## Crystals of space group Pmm2 and their computed maximum zone-centre phonon frequency without LO shift, bulk modulus and mean nearest-neighbour distance

The table below covers 6 crystals of space group Pmm2. For each one it gives the maximum zone-centre phonon frequency without LO shift, bulk modulus and mean nearest-neighbour distance as I computed them with PET-OMAD-S in UPET.

```
crystal     max. phonon at Γ, no LO shift (cm⁻¹)  bulk modulus (GPa)  mean nearest-neighbour distance (Å)
TaNbC2                                    543.09              263.29                                2.251
WMoSiC                                    575.19              248.53                                2.275
Ta2W2Si3Ge                                430.15              191.42                                2.555
Ti2Al5W                                   369.08              122.84                                2.689
Zn3Ag3Sn2                                 188.04               73.94                                2.746
Ge5Sn7                                    227.58               46.89                                2.648
```

I see a tendency for a higher bulk modulus to come with a higher maximum zone-centre phonon frequency without LO shift, with a few entries that don't follow it. One case that doesn't fit is TaNbC2 compared with WMoSiC. The bulk modulus of TaNbC2 is 263.29 GPa and that of WMoSiC is 248.53 GPa, but the maximum zone-centre phonon frequency without LO shift of TaNbC2 (543.09 cm⁻¹) is lower than the 575.19 cm⁻¹ of WMoSiC. The bulk modulus ranges from 46.89 GPa for Ge5Sn7 up to 263.29 GPa for TaNbC2.